This table holds calculated values for 14 crystals that contain aluminium. It gives their maximum atomic spin moments. SCAN in VASP was used. The geometries used here were relaxed with another method, r2SCAN. Mean atomic mass is fixed by the formula. It is not an output of the calculations.

| crystal | structure | mean atomic mass (u) | max. spin moment of an atom (μB) |
|---|---|---|---|
| AlFeO3 | R3c | 26.16 | 4.14 |
| Al2FeRuO6 | C2/m | 30.69 | 3.77 |
| LaTiAl2O6 | P4/mmm | 33.67 | 1.03 |
| Mn4Al5Co | P4/mmm | 41.36 | 2.80 |
| AlCo | P2_13 | 42.96 | 0.58 |
| Mn2AlCo | F-43m | 48.95 | 3.60 |
| AlFeCo2 | Heusler | 50.17 | 2.87 |
| TiAl3Co3Mo | R-3m | 50.20 | 1.66 |
| AlGaFe2Co4 | P4/mmm | 55.52 | 2.91 |
| MnAlSbS | R3m | 58.94 | 4.45 |
| TiAl3Co3W | R-3m | 61.18 | 1.65 |
| Al3CoNiPt | Amm2 | 65.61 | 1.32 |
| Mn2AlGaIn2 | P4mm | 72.70 | 3.56 |
| Mn2AlGaPb2 | P4mm | 103.50 | 3.74 |

- The largest value of the maximum atomic spin moment is 4.45 μB, for MnAlSbS. The smallest is 0.58 μB, for AlCo.
- The maximum atomic spin moment and the mean atomic mass show no clear relation in this table.
- The 3 crystals that contain titanium have a mean maximum atomic spin moment of 1.45 μB. The others have a mean of 3.07 μB.
- Al2FeRuO6 and Mn2AlGaPb2 have nearly the same maximum atomic spin moment, 3.77 μB and 3.74 μB. Their mean atomic mass differs clearly: 30.69 u against 103.50 u.

Not every crystal in this list may be possible to make. The calculations do not decide this. Some exist only on paper.